Below are 7 point defects in crystals that contain silicon. The columns give their change in volume per atom, distance to the site's neighbours and substitution energy. These values come from SevenNet-0+D3(BJ) calculations in SevenNet.

| crystal | crystal structure | defect | change in volume (%) | mean distance to neighbours (Å) | substitution energy (eV) |
|---|---|---|---|---|---|
| Si3Ge3N8 | Imm2 | B-doped, cell of 28 atoms | −1.2 | 2.02 | 0.988 |
| Si3N4 | I-43d | Ce-doped, cell of 28 atoms | 6.2 | 2.17 | 1.020 |
| SiO2 | I4_1/amd | B-doped, cell of 30 atoms | 0.4 | 1.80 | 3.996 |
| CrSi2 | P6_422 | Sn-doped, cell of 27 atoms | 3.5 | 2.61 | 2.006 |
| Si2GeN4 | Cc | Ga-doped, cell of 28 atoms | 0.9 | 1.90 | 0.644 |
| CaMgSi2O6 | C2/c | Bi-doped, cell of 40 atoms | 6.2 | 2.35 | 5.966 |
| Al2SiO5 | Pnnm | Sn-doped, cell of 32 atoms | 4.8 | 2.04 | 5.848 |

Crystals with a larger change in volume per atom mostly have a larger distance to the site's neighbours as well. This is a tendency, not a strict rule. Ce-doped Si3N4 and Sn-doped CrSi2 go against this tendency. Ce-doped Si3N4 has the larger change in volume per atom, 6.2 % against 3.5 %. Yet its distance to the site's neighbours is smaller, 2.17 Å against 2.61 Å.

Defects are taken as neutral. The reference for exchanged atoms is the pure elements.